The net spin moments per atom given here for 6 crystals that contain hafnium are calculated values (SCAN, VASP 6.6.1). The structures used in these calculations had previously been relaxed with r2SCAN. Mean atomic masses were computed from the formula of each crystal and are not results of the calculations.

```
crystal              mean atomic mass (u)  net moment per atom (μB)
HfTi2VO8 (C222)                      37.8                      0.08
HfTi5Cr2N8 (I4/mmm)                  39.6                      0.06
Hf2TiVO8 (Pmm2)                      48.6                      0.08
ZrHf2VO8 (Cmmm)                      52.3                      0.08
Hf3Ti3Cr2N8 (Immm)                   55.9                      0.34
Hf5TiCr2N8 (I4/mmm)                  72.3                      0.15
```

With 0.34 μB, the net spin moment per atom of Hf3Ti3Cr2N8 is the largest in the set. With 0.06 μB, that of HfTi5Cr2N8 is the smallest. For most pairs of crystals in the table, the one with the larger net spin moment per atom also has the higher mean atomic mass. One deviation concerns HfTi2VO8 and HfTi5Cr2N8: with 0.08 μB against 0.06 μB, HfTi2VO8 has the larger net spin moment per atom, yet its mean atomic mass, 37.8 u, is lower than the 39.6 u of HfTi5Cr2N8.